Calculations with SevenNet-l3i5 in SevenNet 0.13.0 supplied the longitudinal speed of sound and lattice parameter a shown below for 10 crystals of space group F-43m that contain oxygen. Unlike the other columns, the mean atomic mass comes from the formula rather than from the calculations.

\begin{tabular}{lrrr}
\hline
crystal & longitudinal speed of sound (km/s) & a (Å) & mean atomic mass (u) \\
\hline
CsLiCrO4 & 3.6 & 8.304 & 36.5 \\
CdFe5O8 & 6.2 & 8.743 & 37.1 \\
MgZnIn4O8 & 5.9 & 9.061 & 48.4 \\
Cd4SiSnO8 & 5.2 & 9.090 & 51.7 \\
HfGeO4 & 5.8 & 8.503 & 52.5 \\
Zn4SiSnO8 & 6.0 & 8.537 & 38.3 \\
TiSiO4 & 8.6 & 7.957 & 23.3 \\
MgSc4ZnO8 & 7.7 & 8.813 & 28.4 \\
MgZnRh4O8 & 5.7 & 8.653 & 45.0 \\
SiCO4 & 11.8 & 6.866 & 17.3 \\
\hline
\end{tabular}

The longitudinal speed of sound is highest for SiCO4 and lowest for CsLiCrO4, the two values being 11.8 km/s and 3.6 km/s. The longitudinal speed of sound and the mean atomic mass broadly move in opposite directions: where the former is higher, the latter is usually lower. Compared with CsLiCrO4, MgZnIn4O8 has the higher longitudinal speed of sound (5.9 km/s against 3.6 km/s) and yet the higher mean atomic mass (48.4 u against 36.5 u). A mean longitudinal speed of sound of 7.9 km/s is found for the 4 crystals that contain silicon, and one of 5.8 km/s for the remainder.